## Calculated band gaps of crystals with the wurtzite structure

Table entries give the band gaps for 12 crystals with the wurtzite structure. These values come from revPBE calculations carried out in GPAW 26.7.0. The crystal structures had been relaxed with PBEsol before these calculations. The column of mean atomic masses is derived from the formula, not from the calculations.

| crystal | band gap (eV) | mean atomic mass (u) |
|---|---|---|
| BN | 5.24 | 12 |
| AlN | 4.21 | 20 |
| MgS | 3.51 | 28 |
| BAs | 1.25 | 43 |
| ZnS | 2.39 | 49 |
| NbN | 0.00 | 53 |
| CdS | 1.35 | 72 |
| MgTe | 2.49 | 76 |
| ZnTe | 1.49 | 96 |
| LuS | 0.00 | 104 |
| HgS | 0.00 | 116 |
| CdTe | 0.92 | 120 |

The table shows a tendency for the mean atomic mass to decrease as the band gap increases. The tendency does not hold for MgTe and BAs: MgTe has the larger band gap, 2.49 eV against 1.25 eV, but a higher mean atomic mass, 76 u against 43 u. revPBE usually gives band gaps that are smaller than those measured.